This file covers 9 point defects in crystals that contain lithium. Their outward shift of the neighbours, defect formation energy and maximum shift of a host atom are results of calculations with PET-OMAD-S in UPET, not measured values.

| crystal | crystal structure | defect | mean outward shift of neighbours (Å) | defect formation energy (eV) | max. shift of a host atom (Å) |
|---|---|---|---|---|---|
| Li2Mg3Au | P-3m1 | Li-on-Mg antisite (14-fold site), cell of 36 atoms | 0.0 | 0.1 | 0.140 |
| Li2Cu2TeSe | P4mm | Te-on-Se antisite, cell of 24 atoms | 0.1 | 0.4 | 0.263 |
| Li3GaIn | R3m | Li-on-In antisite, cell of 35 atoms | 0.0 | 0.6 | 0.131 |
| Li2GaAu | F-43m | Li-on-Ga antisite, cell of 32 atoms | 0.0 | 0.6 | 0.061 |
| LiAg2 | P2/m | Ag vacancy (next to 10 Ag and 2 Li), cell of 23 atoms | 0.0 | 0.9 | 0.062 |
| Li2LaAl | Heusler | La-on-Al antisite, cell of 32 atoms | 0.2 | 1.1 | 0.479 |
| LiPd7 | Fm-3m | Pd vacancy (next to 12 Pd), cell of 31 atoms | 0.0 | 1.8 | 0.045 |
| LiCu2P2 | I4/mmm | P-on-Li antisite, cell of 25 atoms | 0.0 | 3.1 | 0.343 |
| LiTi2S4 | spinel | S-on-Li antisite, cell of 28 atoms | 0.1 | 3.6 | 0.222 |

Across the table, the maximum shift of a host atom mostly rises with the outward shift of the neighbours, though not in every case. One case that departs from this is the S-on-Li antisite in LiTi2S4, whose outward shift of the neighbours of 0.1 Å exceeds the 0.0 Å of the P-on-Li antisite in LiCu2P2, while its maximum shift of a host atom of 0.222 Å is smaller than the 0.343 Å of the P-on-Li antisite in LiCu2P2. The La-on-Al antisite in Li2LaAl shows the largest maximum shift of a host atom in the set, 0.479 Å, while the Pd vacancy in LiPd7 shows the smallest, 0.045 Å.

Only neutral defects are included, and the energies assume that atoms are exchanged with the pure elements.